## Crystals of space group Pm-3m: calculated mean nearest-neighbour distance and bulk modulus

Calculations were carried out with the unnamed plane-wave code at the r2SCAN+rVV10 level for 10 crystals of space group Pm-3m. The mean nearest-neighbour distance and bulk modulus obtained are listed below. The mean atomic mass was determined from the formula of each crystal, not from the calculations.

| crystal | mean nearest-neighbour distance (Å) | mean atomic mass (u) | bulk modulus (GPa) |
|---|---|---|---|
| Mg3ZnO4 | 2.1063 | 25.3 | 176 |
| Ti4CN3 | 2.1231 | 30.7 | 295 |
| Ti4C3N | 2.1470 | 30.2 | 278 |
| Mg3SnO | 2.3463 | 41.5 | 80 |
| Cd4N | 2.4843 | 92.7 | 77 |
| Yb3SnO | 2.5606 | 130.8 | 73 |
| Ca3SnO | 2.5979 | 51.0 | 62 |
| SnPb3O | 2.7156 | 151.3 | 62 |
| Sn3PbTe4 | 3.1867 | 134.2 | 46 |
| SnPb3Te4 | 3.2271 | 156.3 | 45 |

Crystals with a larger mean nearest-neighbour distance tend to have a lower bulk modulus. A departure from this tendency is seen for Ti4CN3 and Mg3ZnO4. Although the mean nearest-neighbour distance of Ti4CN3 (2.1231 Å) is larger than that of Mg3ZnO4 (2.1063 Å), its bulk modulus is higher, at 295 GPa against 176 GPa. The mean nearest-neighbour distance ranges from 2.1063 Å for Mg3ZnO4 to 3.2271 Å for SnPb3Te4.